**Table of maximum gap near the Fermi level and change in volume per atom for point defects in crystals that contain oxygen**

This table contains 11 point defects in crystals that contain oxygen together with their maximum gap near the Fermi level and change in volume per atom, each calculated with HSE06 as implemented in the unnamed plane-wave code.

| crystal | crystal structure | defect | max. gap near the Fermi level (eV) | change in volume (%) |
|---|---|---|---|---|
| Ta2O5 | C2/c | Ir-doped, cell of 28 atoms | 1.76 | -0.790 |
| KNbO3 | Amm2 | Ba-doped, cell of 30 atoms | 2.95 | -1.462 |
| LaCO | C2/m | Y-doped, cell of 24 atoms | 4.45 | -2.340 |
| GeO2 | rutile | 25% Pb | 2.49 | 11.969 |
| HfO2 | P4_2/nmc | 25% W | 2.90 | -2.942 |
| Sr2TiO4 | I4/mmm | 2.78% Se | 3.02 | 2.462 |
| SnO2 | rutile | 25% Pd | 1.84 | -3.333 |
| NbGaO4 | C2/m | Pb-doped, cell of 36 atoms | 2.34 | 4.741 |
| Y2Si2O7 | C2/m | 10% Sc | 6.62 | -1.334 |
| SiO2 | I-42d | 25% Bi | 3.97 | 9.110 |
| SrHfO3 | I4/mcm | 12.5% Ta | 4.98 | -0.620 |

Within this table, the change in volume per atom cannot be inferred from the maximum gap near the Fermi level. The two show no clear trend. GeO2 with 25% Pb has the largest change in volume per atom of all entries, 11.969 %, while SnO2 with 25% Pd has the smallest change in volume per atom, -3.333 %.